Below are the bulk modulus and density of states near the Fermi level of 11 crystals of three elements. The values come from HSE06 calculations done in the unnamed code, not from measurement. The column with the mean atomic mass needs no calculation, since the formula fixes it.

\begin{tabular}{lrrr}
\hline
crystal & bulk modulus (GPa) & DOS within 0.2 eV of the Fermi level (states/eV per atom) & mean atomic mass (u) \\
\hline
Al4GaIr5 (P4/mmm) & 256.1 & 0.17 & 113.88 \\
CoPtSi (half-Heusler) & 224.2 & 0.30 & 94.03 \\
SrRhAs (P6\_3/mmc) & 79.8 & 0.77 & 88.48 \\
V2FeW (Heusler) & 251.6 & 0.21 & 85.39 \\
AlCu2W (P4/mmm) & 182.8 & 0.19 & 84.48 \\
NbCu6Mo (P4/mmm) & 173.0 & 0.33 & 71.27 \\
Y3MgO (Pm-3m) & 73.3 & 0.40 & 61.40 \\
Y3MgN (Pm-3m) & 76.5 & 0.91 & 61.01 \\
NbAl5Co4 (P4/mmm) & 190.6 & 0.27 & 46.35 \\
Nb2VC3 (P-3m1) & 331.1 & 0.32 & 45.46 \\
Ti3C2N (I4/mmm) & 290.9 & 0.19 & 30.27 \\
\hline
\end{tabular}

At the top of the range in density of states near the Fermi level sits Y3MgN with 0.91 states/eV per atom, and at the bottom Al4GaIr5 with 0.17 states/eV per atom. In most cases, the crystal with the higher density of states near the Fermi level has the lower bulk modulus. Compare Nb2VC3 and AlCu2W: Nb2VC3 has a higher density of states near the Fermi level, 0.32 states/eV per atom against 0.19 states/eV per atom, and still its bulk modulus of 331.1 GPa is higher than the 182.8 GPa of AlCu2W.